# Computed formation energy, mean nearest-neighbour distance and density of crystals of two elements

This page collects 11 crystals of two elements together with their formation energy, mean nearest-neighbour distance and density, which we calculated with MACE-MPA-0+D3(BJ) using MACE. While the other values are calculated, the mean atomic mass is read off from the composition given by the formula.

```json
[
  {"crystal": "CdS (rock salt)", "formation energy (eV/atom)": -0.6352, "mean atomic mass (u)": 72.2, "mean nearest-neighbour distance (Å)": 2.72, "density (g/cm³)": 5.98},
  {"crystal": "ZrO2 (P2_1/c)", "formation energy (eV/atom)": -3.5866, "mean atomic mass (u)": 41.1, "mean nearest-neighbour distance (Å)": 2.10, "density (g/cm³)": 5.64},
  {"crystal": "In2Se3 (P6_1)", "formation energy (eV/atom)": -0.5311, "mean atomic mass (u)": 93.3, "mean nearest-neighbour distance (Å)": 2.61, "density (g/cm³)": 5.45},
  {"crystal": "NiBr2 (R-3m)", "formation energy (eV/atom)": -0.6211, "mean atomic mass (u)": 72.8, "mean nearest-neighbour distance (Å)": 2.52, "density (g/cm³)": 5.25},
  {"crystal": "SnS2 (Fd-3m)", "formation energy (eV/atom)": -0.5569, "mean atomic mass (u)": 60.9, "mean nearest-neighbour distance (Å)": 2.57, "density (g/cm³)": 4.45},
  {"crystal": "BaH2 (Pnma)", "formation energy (eV/atom)": -0.6283, "mean atomic mass (u)": 46.4, "mean nearest-neighbour distance (Å)": 2.64, "density (g/cm³)": 4.38},
  {"crystal": "In2S3 (P6_1)", "formation energy (eV/atom)": -0.6397, "mean atomic mass (u)": 65.2, "mean nearest-neighbour distance (Å)": 2.47, "density (g/cm³)": 4.28},
  {"crystal": "MgO (wurtzite)", "formation energy (eV/atom)": -2.8421, "mean atomic mass (u)": 20.2, "mean nearest-neighbour distance (Å)": 1.97, "density (g/cm³)": 2.84},
  {"crystal": "NaO (P-62m)", "formation energy (eV/atom)": -1.3110, "mean atomic mass (u)": 19.5, "mean nearest-neighbour distance (Å)": 1.96, "density (g/cm³)": 2.54},
  {"crystal": "SiO2 (P6_422)", "formation energy (eV/atom)": -2.9892, "mean atomic mass (u)": 20.0, "mean nearest-neighbour distance (Å)": 1.62, "density (g/cm³)": 2.41},
  {"crystal": "SiO2 (P6_3/mmc)", "formation energy (eV/atom)": -2.9615, "mean atomic mass (u)": 20.0, "mean nearest-neighbour distance (Å)": 1.61, "density (g/cm³)": 1.94}
]
```

The formation energy ranges from −3.5866 eV/atom for ZrO2 up to −0.5311 eV/atom for In2Se3. There is a general tendency for the mean atomic mass to be higher in crystals whose formation energy is higher, with some exceptions. The tendency does not hold for NaO and ZrO2. Although the formation energy of NaO is higher (−1.3110 eV/atom against −3.5866 eV/atom), its mean atomic mass is lower than that of ZrO2 (19.5 u against 41.1 u). If we separate out the 5 crystals that contain oxygen, their mean formation energy is −2.7381 eV/atom, against −0.6020 eV/atom for the remainder of the table.